For 8 point defects in crystals that contain scandium, the change in volume per atom, density of states near the Fermi level and distance to the site's neighbours were calculated with r2SCAN in VASP. The results are given below.

| crystal | crystal structure | defect | change in volume (%) | DOS within 0.4 eV of the Fermi level (states/eV per atom) | mean distance to neighbours (Å) |
|---|---|---|---|---|---|
| ThSc3As4 | Pm-3m | Ta-doped, cell of 32 atoms | −4.0 | 0.269 | 2.668 |
| Sc2SnS4 | P4/mmm | 6.25% N | −3.6 | 0.263 | 2.402 |
| ScAl3 | Cu3Au type | 25% Ti | −2.6 | 0.299 | 2.837 |
| Sc2C | CdI2 type | Hf-doped, cell of 27 atoms | −0.7 | 0.750 | 2.204 |
| ScRu2 | P6_3/mmc | 8.33% Ti | −0.6 | 0.961 | 3.026 |
| ScNbSi | Fmmm | 25% Al | 2.1 | 0.664 | 2.758 |
| Sr2Sc2As2C | P-6m2 | P-doped, cell of 28 atoms | 4.0 | 0.281 | 2.660 |
| Sc3Al | P6_3/mmc | 16.7% Y | 4.2 | 1.231 | 3.196 |

At 4.2 %, the change in volume per atom of Sc3Al with 16.7% Y is the largest in the set. The change in volume per atom of Ta-doped ThSc3As4, −4.0 %, is the smallest. Crystals with a larger change in volume per atom tend to have a higher density of states near the Fermi level as well, though not without exception. Compare P-doped Sr2Sc2As2C and Hf-doped Sc2C: the change in volume per atom is 4.0 % for P-doped Sr2Sc2As2C and −0.7 % for Hf-doped Sc2C, so P-doped Sr2Sc2As2C has the larger change in volume per atom. Its density of states near the Fermi level is nevertheless lower, at 0.281 states/eV per atom against 0.750 states/eV per atom.